**Calculated minimum direct gap and effective hole mass of crystals that contain molybdenum**

In this table, 10 crystals that contain molybdenum appear with their minimum direct gap and effective hole mass. None of the numbers were measured. All were calculated with LDA in GPAW. These calculations start from structures that had already been relaxed with rev-vdW-DF2.

| crystal | structure | minimum direct gap (eV) | hole mass (mₑ) |
|---|---|---|---|
| MoSiBr4N2 | Amm2 | 1.653 | 0.9 |
| CrMoSe4 | P-6m2 | 0.582 | 1.4 |
| Mo4Te7S | Cm | 0.787 | 3.0 |
| WMo3S8 | P-6m2 | 1.522 | 0.8 |
| WMoSe3S | P3m1 | 0.961 | 0.9 |
| WMoTe3S | Pmc2_1 | 0.805 | 1.7 |
| WMoTe2SeS | P3m1 | 0.828 | 1.1 |
| MoS2 | P6_3/mmc | 1.656 | 0.8 |
| MoSiN2Cl4 | Amm2 | 1.718 | 1.1 |
| WMoSe4 | Pmma | 1.094 | 1.0 |

On the whole, effective hole mass and minimum direct gap move in opposite directions: where the effective hole mass is larger, the minimum direct gap tends to be smaller. One exception is MoSiN2Cl4: its effective hole mass is larger than that of WMo3S8 (1.1 mₑ against 0.8 mₑ), yet its minimum direct gap is larger, at 1.718 eV against 1.522 eV. The largest minimum direct gap in the table belongs to MoSiN2Cl4, at 1.718 eV, and the smallest to CrMoSe4, at 0.582 eV. Averaged over the 3 crystals that contain tellurium, the minimum direct gap is 0.807 eV, against 1.312 eV for the rest.